Computed electron affinity and ionisation energy for films that contain silicon

The table below lists the electron affinity and ionisation energy of 6 films that contain silicon, all calculated with PBE+D3(BJ) in SIESTA. The crystal structures had been relaxed with PBE before these calculations.

| crystal | crystal structure | film | electron affinity (eV) | ionisation energy (eV) |
|---|---|---|---|---|
| SiGeN2O(010) | Cm | 6.0 Å | 4.75 | 6.438 |
| Si3GeC2(100) | C2 | 15.2 Å | 4.61 | 4.642 |
| Si3N4(0001) | P6_3/m | 7.3 Å | 3.88 | 5.653 |
| ZnSiN2(010) | Pna2_1 | 15.8 Å | 3.36 | 6.027 |
| SiSnC2(11-20) | P3m1 | 6.7 Å | 4.20 | 4.918 |
| SiGeO4(100) | P2_1 | 8.8 Å | 4.19 | 8.263 |

The ionisation energy ranges from 4.642 eV for Si3GeC2(100) to 8.263 eV for SiGeO4(100). The ionisation energy and the electron affinity do not appear to be related in any systematic way here.